Crystals of space group R3m, volume per atom, density and formation energy from calculation

The volume per atom, density and formation energy of 10 crystals of space group R3m were calculated with PBEsol in Quantum ESPRESSO and are tabulated below. Mean atomic mass is fixed by the formula and needs no calculation.

\begin{tabular}{lrrrr}
\hline
crystal & volume per atom (Å³) & mean atomic mass (u) & density (g/cm³) & formation energy (eV/atom) \\
\hline
AlBSb2 & 23.28 & 70.33 & 5.02 & 0.33 \\
VGe2Sb & 19.15 & 79.49 & 6.89 & 0.17 \\
Hg5TeSeS3 & 27.87 & 130.57 & 7.78 & -0.15 \\
Hg2SeS & 27.15 & 128.05 & 7.83 & -0.18 \\
Zn5Cd2Te6S & 28.37 & 96.38 & 5.64 & -0.39 \\
Mg2Zn5Te6S & 28.02 & 83.80 & 4.97 & -0.52 \\
Zn3Cd3HgSe7 & 25.61 & 91.91 & 5.96 & -0.52 \\
Mg2Zn3TeS4 & 22.17 & 50.06 & 3.75 & -0.86 \\
Sc3AlInN5 & 10.86 & 34.67 & 5.30 & -1.43 \\
MgAlGa3CdO8 & 10.75 & 35.78 & 5.53 & -2.16 \\
\hline
\end{tabular}

In most cases the mean atomic mass is higher where the density is higher. MgAlGa3CdO8 departs from this: its density is higher than that of Mg2Zn5Te6S (5.53 g/cm³ against 4.97 g/cm³), yet its mean atomic mass is lower (35.78 u against 83.80 u). Although the atoms of Mg2Zn5Te6S are heavier than those of MgAlGa3CdO8, each occupies 28.02 Å³ against 10.75 Å³, which makes Mg2Zn5Te6S the less dense crystal. Of the crystals listed, Hg2SeS has the highest density (7.83 g/cm³) and Mg2Zn3TeS4 the lowest density (3.75 g/cm³). Averaged over the 3 crystals that contain selenium, the density is 7.19 g/cm³, compared with 5.30 g/cm³ for the rest.